We compute the elastic constants C44 of 11 crystals of space group P4/mmm with PET-OMat-S, using UPET, and collect the results in the table below. We derive the mean atomic mass from each formula, independently of the calculations.

```
crystal     mean atomic mass (u)  C44 (GPa)
Al2NiRh                       54     110.95
Mn3Fe3Ni4                     57     128.06
SrCuO2                        46      49.20
NaSmS2                        59      21.78
Al4Ni2AgIr                    66      85.96
NbMoGe4                       80     121.37
TaNbCo6                       78     156.39
Lu2Al8Co                      57      64.52
NiRuGe2                       76      25.81
NiCu6Pt                       79      90.40
Cu2PbPN                       76       0.69
```

TaNbCo6 has the highest elastic constant C44 in the table (156.39 GPa), and Cu2PbPN has the lowest elastic constant C44 (0.69 GPa). In this set, the elastic constant C44 does not follow the mean atomic mass in any evident way. Although the mean atomic mass of TaNbCo6 (78 u) is close to that of NiCu6Pt (79 u), their elastic constant C44 differs clearly, at 156.39 GPa and 90.40 GPa.